### Overview of elastic constant C12, elastic constant C13, Debye temperature and elastic constant C44 in crystals of space group R-3m

Each row below is one of 11 crystals of space group R-3m, with its elastic constant C12, elastic constant C13, Debye temperature and elastic constant C44 as calculated by UPET 0.3.1 using PET-OMat-S.

\begin{tabular}{lrrrr}
\hline
crystal & C12 (GPa) & C13 (GPa) & elastic Debye temperature (K) & C44 (GPa) \\
\hline
Zr4HfN5 & 143.3 & 170.8 & 567.2 & 159 \\
Co2Ni4Pd & 124.7 & 87.3 & 454.4 & 79 \\
Nb2SiC & 121.8 & 164.4 & 328.3 & 26 \\
CoCu3 & 119.2 & 88.0 & 378.0 & 48 \\
Li3PdRu3O8 & 114.7 & 63.8 & 308.8 & 22 \\
In2CN & 94.8 & 77.4 & 426.3 & 69 \\
RbNbN2 & 73.5 & 29.7 & 490.8 & 43 \\
AuPO2 & 68.2 & 113.9 & 268.5 & 21 \\
InCuTe2 & 49.1 & 45.5 & 185.3 & 29 \\
Pb8Te4SeS3 & 24.7 & 31.3 & 175.1 & 35 \\
GdY & 23.3 & 17.1 & 165.1 & 14 \\
\hline
\end{tabular}

Looking at Debye temperature and elastic constant C12 side by side, most crystals with a higher Debye temperature also show a higher elastic constant C12. The trend does not hold for RbNbN2 and Nb2SiC. RbNbN2 has a higher Debye temperature than Nb2SiC (490.8 K and 328.3 K). Its elastic constant C12 of 73.5 GPa is still lower than the 121.8 GPa of Nb2SiC.